Point defects in crystals that contain molybdenum: outward shift of the neighbours, defect formation energy and density of states near the Fermi level

This table shows the outward shift of the neighbours, defect formation energy and density of states near the Fermi level of 8 point defects in crystals that contain molybdenum. None of the values is measured: all were calculated in VASP 6.6.1 with r2SCAN.

<table>
<tr><th>crystal</th><th>crystal structure</th><th>defect</th><th>mean outward shift of neighbours (Å)</th><th>defect formation energy (eV)</th><th>DOS within 0.4 eV of the Fermi level (states/eV per atom)</th></tr>
<tr><td>MoSi3C4</td><td>P3m1</td><td>Si-on-Mo antisite, cell of 32 atoms</td><td>-0.15</td><td>-0.5</td><td>0.211</td></tr>
<tr><td>NbCr2MoN2</td><td>P4mm</td><td>N vacancy (next to 1 Cr, 4 Mo and 1 Nb), cell of 23 atoms</td><td>-0.13</td><td>1.1</td><td>0.449</td></tr>
<tr><td>HfMoN2</td><td>P-6m2</td><td>N vacancy (next to 3 Hf and 3 Mo), cell of 31 atoms</td><td>-0.12</td><td>1.3</td><td>0.363</td></tr>
<tr><td>Hf2Mo2C3</td><td>R3m</td><td>Hf vacancy (3-fold site), cell of 27 atoms</td><td>-0.06</td><td>4.0</td><td>0.442</td></tr>
<tr><td>W3MoSi8</td><td>P2/m</td><td>W vacancy (site 1 of 2), cell of 23 atoms</td><td>-0.05</td><td>3.5</td><td>0.131</td></tr>
<tr><td>W2Mo2Si5Ge3</td><td>Pm</td><td>Mo vacancy (next to 5 Ge and 5 Si), cell of 23 atoms</td><td>-0.05</td><td>3.1</td><td>0.143</td></tr>
<tr><td>WMoSi3Ge</td><td>P4mm</td><td>Mo-on-W antisite, cell of 24 atoms</td><td>0.00</td><td>-0.5</td><td>0.118</td></tr>
<tr><td>ZrMoN2</td><td>P-6m2</td><td>Mo vacancy, cell of 31 atoms</td><td>0.22</td><td>-0.3</td><td>0.407</td></tr>
</table>

The N vacancy in NbCr2MoN2 and the Hf vacancy in Hf2Mo2C3 have nearly the same density of states near the Fermi level (0.449 states/eV per atom and 0.442 states/eV per atom), but clearly different defect formation energies: 1.1 eV and 4.0 eV. For these crystals the defect formation energy does not follow the density of states near the Fermi level in any clear way.

These energies describe neutral defects, where any added or removed atoms are exchanged with the pure elements.